Calculated volume per atom and formation energy for crystals that contain germanium

Using MACE with MACE-MPA-0, we obtained the volume per atom and formation energy of 16 crystals that contain germanium, listed in the table below. Unlike the other columns, the mean atomic mass comes from the formula and not from the calculations.

```
crystal            mean atomic mass (u)  volume per atom (Å³)  formation energy (eV/atom)
Si3GeO8 (P312)                    23.74                 16.76                       -2.67
Si2GeO6 (C222)                    24.98                 14.83                       -2.55
Ge2CO6 (C2)                       28.14                 11.74                       -1.51
Zr2SiGeO8 (Pm)                    34.26                 11.03                       -2.76
ZrGe3O8 (P2/c)                    36.43                 11.88                       -2.10
TiGeSn2O8 (P-1)                   40.49                 11.36                       -2.12
Ti2Si3Ge (Amm2)                   42.10                 14.59                       -0.35
Hf2Si6GeC7 (P3m1)                 42.64                 12.88                       -0.10
HfSi5Ge3C3 (P3m1)                 47.74                 15.00                        0.07
Ge3Sn3N8 (C2)                     49.01                 13.48                        0.12
Ge7SnC4 (Cm)                      56.26                 16.33                        0.51
Ag2GeS3 (Cmc2_1)                  64.09                 23.17                       -0.23
MoSiGe (Cmmm)                     65.55                 14.56                       -0.30
TlGeN2 (P6_3/mmc)                 76.26                 17.04                        0.87
Nb3Ge (Pm-3n)                     87.84                 17.07                       -0.31
GeBi2Te2S2 (R-3m)                115.70                 28.02                        0.00
```

In most pairs of crystals, the one with the higher mean atomic mass also has the higher formation energy. Compare Nb3Ge and HfSi5Ge3C3: the mean atomic mass is 87.84 u for Nb3Ge and 47.74 u for HfSi5Ge3C3, while the formation energy is -0.31 eV/atom and 0.07 eV/atom. Against the tendency, the formation energy of Nb3Ge is lower.